The table below gives the volume per atom and lattice parameter c of 9 crystals of space group I-42d, calculated with PBE+D3 in SIESTA.

\begin{tabular}{lrr}
\hline
crystal & volume per atom (Å³) & c (Å) \\
\hline
LiInTe2 & 32.89 & 12.815 \\
LiGaTe2 & 29.98 & 12.040 \\
ZnSnAs2 & 25.72 & 11.874 \\
MgZnO2 & 12.19 & 9.291 \\
AlAgTe2 & 30.78 & 12.049 \\
MgSiP2 & 21.03 & 10.182 \\
MgSnP2 & 25.29 & 11.604 \\
GaAgTe2 & 31.08 & 12.199 \\
ZnGeAs2 & 23.10 & 11.340 \\
\hline
\end{tabular}

In this table the ranking by lattice parameter c and the ranking by volume per atom are the same from top to bottom. If the table is divided according to whether the crystals contain tellurium, the 4 that do have a mean volume per atom of 31.18 Å³ and the rest 21.47 Å³.